Electronic permittivity and effective electron mass in crystals that contain sulfur, computed values

We ran PBEsol calculations in VASP for 13 crystals that contain sulfur. The table shows the resulting electronic permittivity and effective electron mass.

```
crystal            electronic relative permittivity  electron mass (mₑ)
YCuS2 (P-4m2)                                  7.65               0.291
B2S3 (P3_121)                                  6.66               1.446
ZrSO (P-4m2)                                   7.34               1.125
Mg2SnS3 (P-3m1)                                8.53               0.376
Na2CdS2 (Ibam)                                 4.60               0.232
Zn3Se2S (P3m1)                                 6.98               0.117
K7LiS4 (P-43m)                                 3.27               0.355
MgZnCd2S4 (Pm)                                 5.55               0.170
Ga2CdS4 (spinel)                               7.92               0.114
Mg3ZnS4 (Cmmm)                                 6.38               0.272
MgCd3SeS3 (R3m)                                5.92               0.144
MgCdSeS (R3m)                                  5.47               0.155
Be2GaCuS4 (I-42m)                              6.68               0.499
```

We find no clear link between effective electron mass and electronic permittivity in this data. Mg2SnS3 has the highest electronic permittivity in the table, with 8.53. K7LiS4 has the lowest electronic permittivity, with 3.27.